**Table of minimum direct gaps: crystals that contain tin**

For 15 crystals that contain tin, the minimum direct gaps below were computed with PBE using PySCF. Structures: relaxed with PBEsol before these calculations. The mean atomic mass is not a calculated result but follows from the formula.

| crystal | structure | minimum direct gap (eV) | mean atomic mass (u) |
|---|---|---|---|
| SnS2 | Fd-3m | 1.25 | 60.9 |
| SnAsO3 | Fm-3m | 0.85 | 48.3 |
| HfTiSn2O6 | P4/mmm | 1.13 | 56.0 |
| SnPbBi2O6 | R32 | 0.86 | 84.0 |
| Ge2SnTe3 | Cm | 0.33 | 107.8 |
| SnO2 | P4_2/nmc | 0.96 | 50.2 |
| Si2SnC3 | Cmc2_1 | 2.63 | 35.2 |
| SnPbO3 | cubic perovskite | 2.21 | 74.8 |
| BaSrHfSnO6 | F-43m | 4.06 | 61.8 |
| SnS2 | I-42d | 1.92 | 60.9 |
| Sn3N4 | P6_3/m | 0.29 | 58.9 |
| SnO2 | P3_221 | 1.93 | 50.2 |
| Si6GeSn | P-42m | 0.15 | 45.0 |
| Si3Sn | R3 | 0.59 | 50.7 |
| SrCaTiSnO6 | Pmmm | 3.04 | 39.0 |

Sorting by mean atomic mass gives no clear order in minimum direct gap.